Worked example: density, elastic constant C44 and minimum optical phonon frequency of crystals of space group F-43m that contain platinum

Here 13 crystals of space group F-43m that contain platinum are compared by their density, elastic constant C44 and minimum optical phonon frequency, each value calculated with PET-OMat-S as implemented in UPET 0.3.1.

<table>
<tr><th>crystal</th><th>density (g/cm³)</th><th>C44 (GPa)</th><th>min. optical phonon at Γ (cm⁻¹)</th></tr>
<tr><td>GdMgHgPt</td><td>11.16</td><td>1.18</td><td>42.18</td></tr>
<tr><td>MnAgPtGe</td><td>11.13</td><td>44.14</td><td>83.31</td></tr>
<tr><td>CuAgPtSn</td><td>11.99</td><td>45.78</td><td>91.44</td></tr>
<tr><td>TiMnTlPt</td><td>12.28</td><td>47.36</td><td>99.03</td></tr>
<tr><td>AlCoAgPt</td><td>11.16</td><td>49.77</td><td>130.58</td></tr>
<tr><td>LiTiFePt</td><td>9.53</td><td>52.83</td><td>149.08</td></tr>
<tr><td>LaGdPt4</td><td>15.08</td><td>63.90</td><td>42.28</td></tr>
<tr><td>LiMgPtSn</td><td>8.41</td><td>65.89</td><td>112.81</td></tr>
<tr><td>LuZrPt4</td><td>16.06</td><td>75.65</td><td>−57.14</td></tr>
<tr><td>TiCoPtMo</td><td>11.63</td><td>84.94</td><td>148.53</td></tr>
<tr><td>AlNiCuPt</td><td>10.93</td><td>95.17</td><td>128.90</td></tr>
<tr><td>TiMnAlPt</td><td>9.84</td><td>107.96</td><td>216.80</td></tr>
<tr><td>ScZrPt4</td><td>14.37</td><td>113.65</td><td>−59.66</td></tr>
</table>

Reading down the column, LuZrPt4 has the highest density, 16.06 g/cm³, and LiMgPtSn the lowest, 8.41 g/cm³. As a rule, though not without exceptions, a higher minimum optical phonon frequency goes with a lower density in this table. Against the tendency, TiMnTlPt combines a higher minimum optical phonon frequency than GdMgHgPt (99.03 cm⁻¹ against 42.18 cm⁻¹) with a density that is higher (12.28 g/cm³ against 11.16 g/cm³). Both GdMgHgPt and LaGdPt4 have close values of minimum optical phonon frequency (42.18 cm⁻¹ and 42.28 cm⁻¹), yet GdMgHgPt has a density of 11.16 g/cm³ and LaGdPt4 one of 15.08 g/cm³.

Any negative value in this table marks an imaginary phonon frequency. From it we conclude that the structure, as given, is not stable.